# Calculated elastic constant C33, static permittivity and shear modulus for crystals of three elements

The table below lists the elastic constant C33, static permittivity and shear modulus of 8 crystals of three elements, all calculated with PBEsol in VASP.

```
crystal  structure  C33 (GPa)  static relative permittivity  shear modulus (GPa)
SrIF        P4/nmm       13.9                             8                14.29
Mg4CdS5      I-4m2       69.7                             7                17.94
BaCaO2       P-6m2      232.8                            18                35.57
Al5As4P      I-4m2      110.8                            11                40.67
ZnSnO3         R-3      213.2                            14                46.17
Lu2YF9       P-3m1      323.8                            10                47.34
Ca2ZnO3      P-3m1      228.7                            22                47.78
ScAsO4    I4_1/amd      360.6                            13                71.97
```

Among the crystals listed, ScAsO4 has the highest shear modulus, at 71.97 GPa, while SrIF has the lowest, at 14.29 GPa. In general, the elastic constant C33 rises with the shear modulus, though not in every case. ZnSnO3 and BaCaO2 run counter to this tendency. ZnSnO3 has the higher shear modulus of the two, 46.17 GPa against 35.57 GPa, but a lower elastic constant C33, 213.2 GPa against 232.8 GPa. Averaged over the 4 crystals that contain oxygen, the shear modulus is 50.37 GPa. The remaining crystals average 30.06 GPa.